**Calculated formation energy, mean nearest-neighbour distance and density for crystals of space group Amm2 that contain germanium**

VASP 6.6.1 calculations at the PBE level provide the formation energy, mean nearest-neighbour distance and density listed here for 7 crystals of space group Amm2 that contain germanium. No calculation is involved in the mean atomic mass, which is taken from the formula.

| crystal | formation energy (eV/atom) | mean nearest-neighbour distance (Å) | density (g/cm³) | mean atomic mass (u) |
|---|---|---|---|---|
| NiPd5Si2Ge | −0.586 | 2.430 | 9.280 | 80.0 |
| ZrHfCo4Si2Ge2 | −0.612 | 2.380 | 8.350 | 70.7 |
| Ge4Sn3Pb | 0.088 | 2.702 | 5.749 | 106.7 |
| GeSnC14 | 0.852 | 1.640 | 4.959 | 22.5 |
| Si5GeSnC | 0.393 | 2.215 | 3.876 | 43.0 |
| Si4GeC3 | 0.197 | 1.965 | 3.589 | 27.6 |
| Si14GeSn | 0.041 | 2.379 | 2.833 | 36.5 |

Crystals with a higher formation energy mostly have a smaller mean nearest-neighbour distance. Compared with ZrHfCo4Si2Ge2, Ge4Sn3Pb has the higher formation energy (0.088 eV/atom against −0.612 eV/atom), yet its mean nearest-neighbour distance, at 2.702 Å against 2.380 Å, is larger.